The following table contains calculated values: the distance to the site's neighbours and change in volume per atom of 16 point defects in crystals that contain aluminium, obtained with PET-OMAD-S in UPET.

| crystal | crystal structure | defect | mean distance to neighbours (Å) | change in volume (%) |
|---|---|---|---|---|
| Ti3Ta3Al2C4 | P3m1 | 11.1% V | 1.9942 | -0.87 |
| GaAlN2 | R-3m | 6.25% C | 2.0328 | 0.81 |
| Sc3AlN4 | Cmmm | 12.5% C | 2.2037 | 1.81 |
| Sc3AlIn2N6 | C2/m | 16.7% C | 2.2454 | 2.14 |
| Al4Sb3As | P-43m | Ge-doped, cell of 32 atoms | 2.4560 | -1.11 |
| Al3GaS6 | R3 | 16.7% P | 2.4738 | 1.95 |
| Al2In3As3P2 | Cm | 16.7% S | 2.5213 | -0.93 |
| Al3S4 | Fd-3m | Ga-doped, cell of 28 atoms | 2.5770 | 1.10 |
| Al3GaNi4 | P4/mmm | 16.7% In | 2.6015 | 3.64 |
| AlGa2SbAs2 | Pmn2_1 | Sn-doped, cell of 24 atoms | 2.6068 | 0.16 |
| Al4CuPt3 | R3 | 6.25% Sn | 2.6986 | 1.92 |
| AlMo3 | Pm-3n | Ga-doped, cell of 32 atoms | 2.7496 | -0.07 |
| Al2Ga5Sb7 | Imm2 | In-doped, cell of 28 atoms | 2.7889 | 1.40 |
| TiNbAl6 | C2/m | 5.56% Zn | 2.7935 | -0.33 |
| Al12W | Im-3 | Ge-doped, cell of 26 atoms | 2.8286 | -0.14 |
| Al | fcc | 1.85% Pb | 2.9654 | 1.88 |

The distance to the site's neighbours ranges from 1.9942 Å for Ti3Ta3Al2C4 with 11.1% V to 2.9654 Å for Al with 1.85% Pb. For this set, the distance to the site's neighbours and the change in volume per atom appear to be unrelated. Of the crystals in the table, 3 contain nitrogen. Their mean distance to the site's neighbours is 2.1606 Å, and that of the others 2.6196 Å.